### Table of lithium vacancies in crystals that contain oxygen with their computed outward shift of the neighbours and maximum shift of a host atom

What you see in the table are the outward shift of the neighbours and maximum shift of a host atom of 10 lithium vacancies in crystals that contain oxygen, calculated with SevenNet-0 using SevenNet.

```
crystal          crystal structure                                                                   defect  mean outward shift of neighbours (Å)  max. shift of a host atom (Å)
LiAlO2                        R-3m  Li vacancy, −0.75% biaxial strain in the (0001) plane, cell of 27 atoms                                  0.05                          0.066
Li3Al2GaO6                    C2/m                               Li vacancy (site 1 of 2), cell of 35 atoms                                  0.05                          0.071
Li2IrReO6                      R-3                                             Li vacancy, cell of 39 atoms                                  0.10                          0.100
Li2TaNbO6                       R3                               Li vacancy (site 1 of 2), cell of 39 atoms                                  0.10                          0.127
LiCrO2                        C2/m                                             Li vacancy, cell of 31 atoms                                  0.07                          0.151
Li3PO4                      Pmn2_1                               Li vacancy (site 1 of 2), cell of 31 atoms                                  0.17                          0.196
Li4Nb3Mn3Te2O16                 Cm                               Li vacancy (site 1 of 4), cell of 27 atoms                                  0.13                          0.212
LiInO                         Cmmm    Li vacancy, −0.8% biaxial strain in the (110) plane, cell of 23 atoms                                  0.17                          0.219
Li2VZnO4                     P-6m2                                             Li vacancy, cell of 31 atoms                                  0.09                          0.235
Li2HfMoO6                       R3                               Li vacancy (3-fold site), cell of 39 atoms                                  0.14                          1.111
```

Of all the crystals here, the Li vacancy in Li2HfMoO6 has the largest maximum shift of a host atom, at 1.111 Å, and the Li vacancy in LiAlO2 has the smallest, at 0.066 Å. As a rough pattern, crystals with a larger outward shift of the neighbours also tend to have a larger maximum shift of a host atom, though not every pair follows it. One pair that breaks the pattern is the Li vacancy in Li3PO4 and the Li vacancy in Li2VZnO4. The outward shift of the neighbours of the Li vacancy in Li3PO4 is 0.17 Å and that of the Li vacancy in Li2VZnO4 is 0.09 Å, yet the maximum shift of a host atom of the Li vacancy in Li3PO4, 0.196 Å, is smaller than the 0.235 Å of the Li vacancy in Li2VZnO4.